For 6 crystals that contain scandium, we calculated Debye temperature, band gap and elastic constant C11 with PBEsol in GPAW 26.7.0. The results are in the table.

| crystal | elastic Debye temperature (K) | band gap (eV) | C11 (GPa) |
|---|---|---|---|
| ScN (rock salt) | 912.22 | 0.00 | 437.6 |
| ScP (rock salt) | 554.73 | 0.00 | 244.1 |
| ScAs (rock salt) | 416.11 | 0.00 | 216.7 |
| ScAl3 (Cu3Au type) | 622.59 | 0.00 | 185.0 |
| ScSb (rock salt) | 296.50 | 0.00 | 173.1 |
| Sc3In (Cu3Au type) | 328.03 | 0.00 | 102.2 |

The highest elastic constant C11 is found for ScN (437.6 GPa), the lowest elastic constant C11 for Sc3In (102.2 GPa). Crystals with a higher elastic constant C11 mostly have a higher Debye temperature as well. Compare ScP and ScAl3. ScP has a higher elastic constant C11 (244.1 GPa, against 185.0 GPa for ScAl3), but a lower Debye temperature (554.73 K, against 622.59 K). The series ScN 437.6 GPa, ScP 244.1 GPa, ScAs 216.7 GPa, ScSb 173.1 GPa shows the elastic constant C11 decreasing steadily down the group.